**Calculated change in volume per atom and distance to the site's neighbours of point defects in crystals that contain scandium**

For 11 point defects in crystals that contain scandium, we collect here the change in volume per atom and distance to the site's neighbours as calculated with PET-OMAD-S+D3(BJ) using UPET.

```
crystal    crystal structure                      defect  change in volume (%)  mean distance to neighbours (Å)
YSc2AlN4                 R3m  Ti-doped, cell of 32 atoms                -2.564                             2.16
YScGaN3                 P3m1                    16.7% Ge                -0.264                             2.11
Sc4In3N7                C2/m  Sn-doped, cell of 28 atoms                -0.219                             2.22
Sc7AlN8                 C2/m   O-doped, cell of 32 atoms                -0.197                             2.23
YScInN3                 I4mm                     6.67% O                -0.016                             2.36
ScAlIn2N4                 Pm                     12.5% O                 0.086                             2.13
ScAuSn          half-Heusler                     6.25% Y                 0.686                             2.82
Sc5AlN6                 C2/m                     8.33% C                 1.078                             2.19
Sc2AlInN4               P2/m  Pb-doped, cell of 32 atoms                 1.137                             2.26
YSc5GaN7                  Cm                     14.3% S                 6.909                             2.46
Ba2ScNbO6              Fm-3m                    16.7% Cl                10.571                             2.47
```

Of all entries, Ba2ScNbO6 with 16.7% Cl shows the largest change in volume per atom, 10.571 %, and Ti-doped YSc2AlN4 the smallest, -2.564 %. The distance to the site's neighbours and the change in volume per atom tend to rise together, with a larger distance to the site's neighbours generally accompanied by a larger change in volume per atom.

Still, there are departures from the trend, such as Sn-doped Sc4In3N7 and ScAlIn2N4 with 12.5% O. Here Sn-doped Sc4In3N7 has the larger distance to the site's neighbours, at 2.22 Å against 2.13 Å, while its change in volume per atom is smaller, at -0.219 % against 0.086 %. A similar case is YScInN3 with 6.67% O compared with Sc5AlN6 with 8.33% C. Although the distance to the site's neighbours of YScInN3 with 6.67% O is larger (2.36 Å versus 2.19 Å), its change in volume per atom is smaller, at -0.016 % compared with 1.078 %.